Density, minimum direct gap and mean nearest-neighbour distance across crystals of space group R-3m

The table lists density, minimum direct gap and mean nearest-neighbour distance for 13 crystals of space group R-3m, all computed with vdW-DF-cx in VASP.

| crystal | density (g/cm³) | minimum direct gap (eV) | mean nearest-neighbour distance (Å) |
|---|---|---|---|
| ScAuSe2 | 6.5 | 1.0 | 2.4764 |
| Mg2SeS | 3.5 | 2.8 | 2.6495 |
| ScAuO2 | 8.3 | 1.9 | 2.0600 |
| YCuO2 | 5.0 | 2.8 | 1.9311 |
| SiGe5N8 | 6.0 | 2.1 | 1.9276 |
| InAlN2 | 6.7 | 2.3 | 2.1437 |
| InCuO2 | 6.3 | 0.7 | 1.9239 |
| Li2HCl | 1.6 | 4.1 | 2.3212 |
| CdCl2 | 4.0 | 3.6 | 2.6437 |
| LiSbTe2 | 5.8 | 0.7 | 3.0035 |
| CdI2 | 5.7 | 2.1 | 2.9918 |
| ZrNCl | 4.5 | 2.1 | 2.3320 |
| CuRhO2 | 7.1 | 1.0 | 1.8875 |

- The minimum direct gap and the density tend to move in opposite directions: larger minimum direct gap, lower density.
- An exception: InAlN2 has a larger minimum direct gap than LiSbTe2 (2.3 eV, 0.7 eV), and still its density is higher (6.7 g/cm³, 5.8 g/cm³).
- Split the table: the 3 crystals that contain chlorine average 3.3 eV in minimum direct gap, the others 1.7 eV.